# Films that contain tin with their calculated surface energy and mean nearest-neighbour distance

For each of 6 films that contain tin, the table shows the surface energy and mean nearest-neighbour distance. These figures were computed with rigid-ion Morse, using LAMMPS.

```
crystal         crystal structure    film  surface energy (J/m²)  mean nearest-neighbour distance (Å)
Sr2TiSnO6(100)             P4/mbm   5.7 Å                  1.425                               2.0204
SrSnO3(001)                  Pnma   5.8 Å                  1.558                               2.0746
CaSnO3(001)                  Pnma  11.2 Å                  1.783                               2.0838
TiSnO4(100)                  Cmmm  10.0 Å                  1.897                               1.9360
ZnSnO3(10-11)                 R-3   8.9 Å                  2.504                               1.9622
GeSnO4(001)               P-42_1m  12.2 Å                  2.816                               1.8882
```

Where the mean nearest-neighbour distance is larger, the surface energy is mostly lower. CaSnO3(001) and Sr2TiSnO6(100) go against this. Although CaSnO3(001) has the larger mean nearest-neighbour distance of the two (2.0838 Å and 2.0204 Å), its surface energy of 1.783 J/m² is higher than the 1.425 J/m² of Sr2TiSnO6(100). Among these crystals, GeSnO4(001) has the highest surface energy (2.816 J/m²) and Sr2TiSnO6(100) the lowest surface energy (1.425 J/m²).